# Values of isotopically pure lattice thermal conductivity at 300 K, formation energy and mean nearest-neighbour distance in a set of crystals that contain indium

Below are PET-OMat-S values of isotopically pure lattice thermal conductivity at 300 K, formation energy and mean nearest-neighbour distance for 14 crystals that contain indium, all calculated with UPET.

```
crystal      structure  lattice thermal conductivity at 300 K, single isotopes (W/(m K))  formation energy (eV/atom)  mean nearest-neighbour distance (Å)
NaInSe2           R-3m                                                              1.38                      -0.803                                 2.87
InTlS2        P6_3/mmc                                                              1.02                      -0.534                                 2.82
AlIn2N3           Imm2                                                             59.97                      -0.420                                 2.00
AlGa2InP4        I-42m                                                             30.92                      -0.416                                 2.41
Al2In2AsP3        P3m1                                                             29.51                      -0.371                                 2.47
Al2In3As5          R3m                                                             14.64                      -0.306                                 2.56
InCuTe2          I-42d                                                              6.10                      -0.282                                 2.67
GaInN2           I-42d                                                             57.04                      -0.217                                 2.03
GaInSbAs        Pmc2_1                                                              9.92                      -0.164                                 2.62
AlIn2BiAs2          Cm                                                              4.22                      -0.162                                 2.61
Ga2In2Sb3As       Pmm2                                                              8.58                      -0.137                                 2.69
In3BiP2          I-4m2                                                              3.93                      -0.089                                 2.66
In3P2N           I-4m2                                                             26.73                      -0.037                                 2.41
In2BP3           I-4m2                                                              9.95                       0.045                                 2.33
```

In most cases, the higher the isotopically pure lattice thermal conductivity at 300 K, the smaller the mean nearest-neighbour distance. The trend does not hold for Al2In2AsP3 and In2BP3, among others: Al2In2AsP3 has the higher isotopically pure lattice thermal conductivity at 300 K of the two (29.51 W/(m K) against 9.95 W/(m K)) but a larger mean nearest-neighbour distance (2.47 Å against 2.33 Å).